For 8 crystals of space group C2/m that contain oxygen we calculated the band gaps with r2SCAN in VASP, and the results are in the table below. These calculations start from structures that had already been relaxed with PBEsol. The mean atomic mass in the table comes straight from the formula, not from the calculations.

\begin{tabular}{lrr}
\hline
crystal & band gap (eV) & mean atomic mass (u) \\
\hline
Fe2As2O7 & 0.0 & 33.96 \\
WMoO5 & 0.0 & 51.40 \\
Hf2TiVO8 & 0.6 & 48.65 \\
Zr2TiSiO8 & 1.9 & 32.20 \\
ZrHfSi2Ge4O16 & 2.4 & 36.35 \\
LiNbO3 & 4.0 & 29.57 \\
MgSiO3 & 5.4 & 20.08 \\
Y2Si2O7 & 5.5 & 31.45 \\
\hline
\end{tabular}

If we split the table, the 4 crystals that contain silicon average 3.8 eV in band gap, and the remaining ones 1.1 eV. There is a rough trend that the mean atomic mass is lower where the band gap is larger. Hf2TiVO8 and Fe2As2O7 do not follow this. The band gap of Hf2TiVO8 is larger (0.6 eV versus 0.0 eV), but its mean atomic mass of 48.65 u is higher than the 33.96 u of Fe2As2O7.